Maximum zone-centre phonon frequency without LO shift, volume per atom and minimum optical phonon frequency in a set of crystals of space group P-4m2

Here are 14 crystals of space group P-4m2. For each one the table gives the maximum zone-centre phonon frequency without LO shift, volume per atom and minimum optical phonon frequency. These are calculated values, from PET-MAD-S 1.6 runs in UPET.

```
crystal      max. phonon at Γ, no LO shift (cm⁻¹)  volume per atom (Å³)  min. optical phonon at Γ (cm⁻¹)
ZrTiO4                                        682                10.615                             −157
ZrSiC2                                        726                13.194                              263
Co2BrN                                        660                13.884                              104
Cu2AsF                                        284                15.229                              −59
TiTlCuN2                                      533                16.451                               66
Si7Ge                                         502                20.464                              109
SiSn2C                                        526                21.181                               96
Na2MgZnAs2                                    312                21.194                              105
Al2AsP                                        409                21.701                              128
Al4Sb3P                                       387                27.047                               62
Al4Sb3As                                      349                27.808                               62
Sc3AgAs2Te2                                   283                28.571                               16
KIn3Sb2Te2                                    186                39.500                               33
Cs2Pb2I3Cl3                                   219                44.107                              −71
```

Here volume per atom and maximum zone-centre phonon frequency without LO shift mostly move in opposite directions. A larger volume per atom usually comes with a lower maximum zone-centre phonon frequency without LO shift. Al2AsP and Cu2AsF break the pattern. With 21.701 Å³ against 15.229 Å³, Al2AsP has the larger volume per atom. Its maximum zone-centre phonon frequency without LO shift of 409 cm⁻¹ is higher than the 284 cm⁻¹ of Cu2AsF. For the 3 crystals that contain antimony, the volume per atom averages 31.452 Å³. For all the others it averages 20.599 Å³. The largest volume per atom belongs to Cs2Pb2I3Cl3, with 44.107 Å³. The smallest volume per atom belongs to ZrTiO4, with 10.615 Å³. Look for negative frequencies first. Each one is an imaginary frequency, and even one is enough to show that the structure is unstable in this form.